### Calculated mean nearest-neighbour distance, density and band gap for crystals of three elements

Mean nearest-neighbour distance, density and band gap were calculated for 11 crystals of three elements with optB88-vdW in SIESTA and are collected below. The mean atomic mass column comes from the formula, not from the calculations.

\begin{tabular}{lrrrrr}
\hline
crystal & structure & mean nearest-neighbour distance (Å) & mean atomic mass (u) & density (g/cm³) & band gap (eV) \\
\hline
Pb4Se3S & Pm-3m & 3.1009 & 137.22 & 7.6 & 0.5 \\
Ni3Sn2Sb2 & C2/m & 2.6098 & 93.86 & 8.2 & 0.0 \\
HfSeS & P3m1 & 2.6001 & 96.51 & 6.7 & 0.7 \\
Al4As3P & Amm2 & 2.4515 & 45.46 & 3.2 & 1.5 \\
HfFeB & P-62m & 2.3286 & 81.72 & 11.5 & 0.0 \\
ScInN2 & P4/mmm & 2.3067 & 46.95 & 6.3 & 0.3 \\
TaNb4C5 & C2/m & 2.2298 & 61.26 & 9.0 & 0.0 \\
Mg2CdO3 & Immm & 2.1418 & 34.84 & 5.2 & 1.7 \\
CaCu2O3 & Pmmn & 1.9538 & 35.86 & 4.8 & 0.0 \\
CdCO3 & R-3c & 1.5132 & 34.48 & 4.9 & 2.8 \\
GeC3O8 & C2 & 1.4261 & 19.72 & 3.7 & 3.6 \\
\hline
\end{tabular}

Averaged over the 4 crystals that contain oxygen, the band gap is 2.0 eV. Over the rest it is 0.4 eV. In most rows a higher density goes with a smaller band gap.

Exception: HfSeS has the higher density (6.7 g/cm³ vs 4.8 g/cm³ for CaCu2O3), but its band gap is larger (0.7 eV vs 0.0 eV). CdCO3 and Al4As3P also go against the trend: CdCO3 has the higher density (4.9 g/cm³ vs. 3.2 g/cm³), but its band gap is larger (2.8 eV vs. 1.5 eV).